Band gap, mean nearest-neighbour distance and density across crystals that contain strontium, as calculated

Unnamed-code calculations at the PBE level supplied the band gap, mean nearest-neighbour distance and density of the 17 crystals that contain strontium collected here. Mean atomic masses are fixed by the formula alone and are not outputs of the calculations. As a rule, PBE underestimates band gaps compared with measurement.

| crystal | structure | mean atomic mass (u) | band gap (eV) | mean nearest-neighbour distance (Å) | density (g/cm³) |
|---|---|---|---|---|---|
| BaSr2MgSi2O8 | P-3m1 | 37.22 | 4.81 | 1.8652 | 4.579 |
| SrZrHfPbO6 | I-4 | 66.05 | 3.41 | 2.2077 | 7.718 |
| Sr2MgWO6 | I4/m | 47.94 | 3.04 | 2.0866 | 6.264 |
| SrMgH4 | Cmc2_1 | 19.33 | 2.74 | 2.0106 | 2.555 |
| BaSrTi2O6 | P4mm | 41.67 | 1.86 | 2.0780 | 5.412 |
| SrCaScVO6 | I-4 | 31.96 | 1.54 | 2.0367 | 4.397 |
| SrZrAg2Te4 | Cmm2 | 113.12 | 1.05 | 2.8405 | 5.724 |
| Sr2YInTe5 | Cmc2_1 | 113.00 | 0.87 | 3.0123 | 5.376 |
| SrCd2P2 | P-3m1 | 74.88 | 0.71 | 2.7527 | 5.113 |
| Sr3Hg2 | P4/mbm | 132.81 | 0.00 | 3.4646 | 5.912 |
| SrPd2Ge2 | I4/mmm | 89.14 | 0.00 | 2.7178 | 7.238 |
| SrEuO2 | P4/mmm | 67.89 | 0.00 | 2.5643 | 6.669 |
| Sr4Bi2PN | Amm2 | 101.68 | 0.00 | 2.8854 | 5.390 |
| SrLi2Ta2S7 | I4/mmm | 57.32 | 0.00 | 2.4936 | 4.561 |
| BaSrHfNbO6 | F-43m | 59.23 | 0.00 | 2.2220 | 6.957 |
| BaSr2Ca15 | C2/m | 50.76 | 0.00 | 3.9309 | 1.895 |
| SrLi2PbN2 | Fmmm | 56.12 | 0.00 | 2.1704 | 5.229 |

A larger mean nearest-neighbour distance generally goes with a higher mean atomic mass here, although individual crystals may not follow it. The rule does not hold for every pair. BaSr2Ca15 has a larger mean nearest-neighbour distance than SrPd2Ge2 (3.9309 Å against 2.7178 Å), yet a lower mean atomic mass (50.76 u against 89.14 u). BaSr2MgSi2O8 has the smallest mean nearest-neighbour distance in the set, 1.8652 Å, while that of BaSr2Ca15 is the largest, at 3.9309 Å.